## Survey of crystals that contain arsenic: bulk modulus, shear modulus and mean nearest-neighbour distance

Calculations with PET-MAD-S 1.6 in UPET give the bulk modulus, shear modulus and mean nearest-neighbour distance of the 17 crystals that contain arsenic listed below. Mean atomic masses are given by the formula of each crystal and are not results of the calculations.

| crystal | bulk modulus (GPa) | shear modulus (GPa) | mean nearest-neighbour distance (Å) | mean atomic mass (u) |
|---|---|---|---|---|
| KSn2AsBr2 (P-6m2) | 30.6 | 15 | 3.0839 | 85 |
| GaIn2Sb2As (C2/m) | 55.3 | 21 | 2.8085 | 103 |
| In5Sb3As2 (R3m) | 47.5 | 21 | 2.7149 | 109 |
| AlAs (rock salt) | 87.0 | 50 | 2.6360 | 51 |
| AlGaIn2Sb2As2 (P-4m2) | 52.7 | 27 | 2.6108 | 90 |
| PtSbAs (P2_13) | 112.3 | 64 | 2.5776 | 131 |
| Al2In2Sb2AsP (Pm) | 54.9 | 27 | 2.5596 | 79 |
| Al2GaInSbAs3 (P1) | 60.1 | 33 | 2.5073 | 73 |
| Al3GaInAs5 (R3m) | 64.3 | 36 | 2.4699 | 64 |
| Al6Sb2As3P (P31m) | 63.4 | 36 | 2.4662 | 55 |
| AlGa5As6 (P31m) | 65.7 | 40 | 2.4552 | 69 |
| Ga3In3AsP5 (P3m1) | 68.6 | 37 | 2.4364 | 65 |
| In4SbAs2N (Pm) | 61.3 | 26 | 2.4317 | 93 |
| Ga4As3P (Pmm2) | 65.9 | 42 | 2.4124 | 67 |
| CuAg5As2S8 (C2) | 56.8 | 13 | 2.3174 | 63 |
| Ga6SbAs3N2 (P3m1) | 77.4 | 34 | 2.2205 | 66 |
| B6AsP5 (Cm) | 165.3 | 150 | 1.9671 | 25 |

In general, the bulk modulus is higher where the shear modulus is higher, though not in every case. Compare AlGaIn2Sb2As2 with CuAg5As2S8: a higher shear modulus for AlGaIn2Sb2As2 (27 GPa against 13 GPa) comes with a lower bulk modulus (52.7 GPa against 56.8 GPa). AlGa5As6 and Ga6SbAs3N2 also break the trend. The shear modulus of AlGa5As6 is higher (40 GPa vs. 34 GPa), but its bulk modulus is lower (65.7 GPa vs. 77.4 GPa). B6AsP5 has the highest shear modulus in the table, 150 GPa, and CuAg5As2S8 has the lowest, at 13 GPa.

A calculated result does not mean that the crystal can be made. Some of these crystals are so far only on paper.